Crystals that contain fluorine compared by band gap and volume per atom

Each row gives the calculated band gap and volume per atom of one of 13 crystals that contain fluorine (r2SCAN, VASP 6.6.1).

```json
[
  {"crystal": "Sc4ZrF2", "structure": "P-3m1", "band gap (eV)": 0.00, "volume per atom (Å³)": 20.88},
  {"crystal": "SnF3", "structure": "Fm-3m", "band gap (eV)": 3.42, "volume per atom (Å³)": 20.60},
  {"crystal": "RbKF2", "structure": "R-3m", "band gap (eV)": 6.64, "volume per atom (Å³)": 20.53},
  {"crystal": "BaF2", "structure": "fluorite", "band gap (eV)": 7.29, "volume per atom (Å³)": 20.09},
  {"crystal": "Ag2ClF", "structure": "R-3m", "band gap (eV)": 0.31, "volume per atom (Å³)": 17.43},
  {"crystal": "SeF4", "structure": "P2_12_12_1", "band gap (eV)": 4.81, "volume per atom (Å³)": 15.38},
  {"crystal": "CaHF2", "structure": "R-3m", "band gap (eV)": 0.00, "volume per atom (Å³)": 13.93},
  {"crystal": "KY3F10", "structure": "Fm-3m", "band gap (eV)": 7.62, "volume per atom (Å³)": 13.69},
  {"crystal": "CaF2", "structure": "P4/mmm", "band gap (eV)": 5.75, "volume per atom (Å³)": 13.64},
  {"crystal": "CaF2", "structure": "R-3m", "band gap (eV)": 7.96, "volume per atom (Å³)": 13.58},
  {"crystal": "AgF", "structure": "CsCl type", "band gap (eV)": 0.00, "volume per atom (Å³)": 13.17},
  {"crystal": "CaF3", "structure": "I4/mmm", "band gap (eV)": 0.00, "volume per atom (Å³)": 11.24},
  {"crystal": "CuF", "structure": "CsCl type", "band gap (eV)": 0.00, "volume per atom (Å³)": 10.26}
]
```

These data show no clear trend of volume per atom with band gap.